## Calculated values of density and volume per atom for crystals that contain boron

Calculations with PBEsol+D3(BJ) in VASP yield the density and volume per atom for 8 crystals that contain boron. These values make up the table.

```
crystal,structure,density (g/cm³),volume per atom (Å³)
ZrB,P4/mmm,5.3,16.0
ZrB,rock salt,6.0,14.0
MgB,CsCl type,2.6,11.4
ZrB2,P6/mmm,6.3,9.8
HfB2,P6/mmm,11.6,9.5
MgB2,P6/mmm,2.8,9.2
BN,wurtzite,3.5,5.8
BN,zinc blende,3.6,5.8
```

The density does not follow the volume per atom in any evident way. Density is set by the mean atomic mass and the volume per atom alone. It is their quotient. In units of u and Å³, a factor of 1.6605 yields the density in g/cm³. The density is highest for HfB2 (11.6 g/cm³). It is lowest for MgB (2.6 g/cm³).